A look at point defects in crystals that contain selenium through their substitution energy, change in volume per atom and distance to the site's neighbours

What follows is a table of 9 point defects in crystals that contain selenium. For each, the substitution energy, change in volume per atom and distance to the site's neighbours come from calculations with rVV10, carried out in the unnamed code.

| crystal | crystal structure | defect | substitution energy (eV) | change in volume (%) | mean distance to neighbours (Å) |
|---|---|---|---|---|---|
| SnSe2 | CdI2 type | Ca-doped, cell of 27 atoms | -1.44 | -0.8 | 2.901 |
| ZrSn3Se8 | P2/m | In-doped, cell of 36 atoms | 0.16 | -0.5 | 2.815 |
| Ga3InTeSe3 | P3m1 | Bi-doped, cell of 32 atoms | 1.27 | 0.0 | 2.791 |
| HfSe2 | CdI2 type | Mo-doped, cell of 27 atoms | 3.27 | -1.8 | 2.655 |
| WSe2 | P6_3/mmc | Rh-doped, cell of 24 atoms | 2.00 | 0.6 | 2.609 |
| Ge8Se7S | Pm | As-doped, cell of 32 atoms | 1.31 | -0.8 | 2.598 |
| Ga8Se5S3 | P3m1 | Ge-doped, cell of 48 atoms | 1.52 | 0.5 | 2.535 |
| AlSe | P6_3mc | As-doped, cell of 48 atoms | 1.68 | -0.3 | 2.434 |
| TiMoSe2S2 | P3m1 | P-doped, cell of 24 atoms | 2.15 | -0.4 | 2.420 |

No crystal here exceeds Ca-doped SnSe2 in distance to the site's neighbours, which reaches 2.901 Å, and none falls below P-doped TiMoSe2S2, at 2.420 Å. The distance to the site's neighbours and the substitution energy are broadly linked in an inverse way, in that crystals with a larger distance to the site's neighbours mostly show a lower substitution energy. The tendency does not hold everywhere. Compared with Ge-doped Ga8Se5S3, Mo-doped HfSe2 has a larger distance to the site's neighbours (2.655 Å against 2.535 Å) but a higher substitution energy (3.27 eV against 1.52 eV). On average, the distance to the site's neighbours is 2.518 Å for the 3 crystals that contain sulfur and 2.701 Å for the remaining ones.

The defects are neutral, and the energies listed assume that atoms are exchanged with the pure elements.